## On the formation energy and mean nearest-neighbour distance of crystals that contain tin

Calculations with PBE in VASP yield the formation energy and mean nearest-neighbour distance of 10 crystals that contain tin, which the table collects. Unlike the other columns, the mean atomic mass is taken from the formula, not from the calculations.

| crystal | formation energy (eV/atom) | mean nearest-neighbour distance (Å) | mean atomic mass (u) |
|---|---|---|---|
| Cu3Ag3Au2Sn4 (P2/m) | 0.03 | 2.71 | 115 |
| Mn2WSn (Heusler) | 0.15 | 2.64 | 103 |
| Ba2SnPbS4 (P2_1) | -1.33 | 2.80 | 91 |
| HfSnPb2O6 (Pmm2) | -1.98 | 2.15 | 81 |
| SiGeSn (Pm) | 0.09 | 2.50 | 73 |
| Si4Ge6SnPb (Pm) | 0.11 | 2.45 | 73 |
| Si4GeSn3 (Pm) | 0.12 | 2.48 | 68 |
| Li4InAgSn2 (R-3m) | -0.32 | 2.83 | 61 |
| ZrNbSnS6 (P3m1) | -0.73 | 2.56 | 55 |
| TaSi8SnC10 (Pm) | -0.01 | 1.92 | 32 |

The highest formation energy in the table belongs to Mn2WSn, the lowest formation energy to HfSnPb2O6. Between formation energy and mean atomic mass, the values in the table reveal no clear connection. The mean formation energy is -1.07 eV/atom for the 3 crystals that contain lead and -0.10 eV/atom for the others.